Fermi velocity and density of states near the Fermi level of crystals of two elements

The following table collects calculated Fermi velocity and density of states near the Fermi level for 11 crystals of two elements. We obtain them with LAK in VASP 6.6.1. The crystal structures come from an earlier relaxation with PBEsol. The mean atomic mass in the table follows from the formula rather than from the calculations.

| crystal | mean Fermi velocity (×10⁵ m/s) | DOS within 0.2 eV of the Fermi level (states/eV per atom) | mean atomic mass (u) |
|---|---|---|---|
| VB2 (P6/mmm) | 5.282 | 0.37 | 24 |
| AgMo (Cmmm) | 5.532 | 0.73 | 102 |
| MoN (WC type) | 6.630 | 0.52 | 55 |
| MoC (NiAs type) | 3.891 | 0.35 | 54 |
| FeCo (Cmmm) | 5.964 | 0.44 | 57 |
| CoGe (P6_3/mmc) | 3.479 | 0.88 | 66 |
| TaC (rock salt) | 10.504 | 0.29 | 96 |
| SiGe (NiAs type) | 11.657 | 0.33 | 50 |
| Si3C (R3m) | 7.441 | 0.17 | 24 |
| Co3Ir (R-3m) | 4.534 | 0.73 | 92 |
| CuO (rock salt) | 4.671 | 0.72 | 40 |

The density of states near the Fermi level ranges from 0.17 states/eV per atom for Si3C to 0.88 states/eV per atom for CoGe. In most cases, a crystal with a higher Fermi velocity shows a lower density of states near the Fermi level. AgMo runs against this tendency: its Fermi velocity is higher than that of MoC (5.532 ×10⁵ m/s against 3.891 ×10⁵ m/s), yet its density of states near the Fermi level is higher (0.73 states/eV per atom against 0.35 states/eV per atom).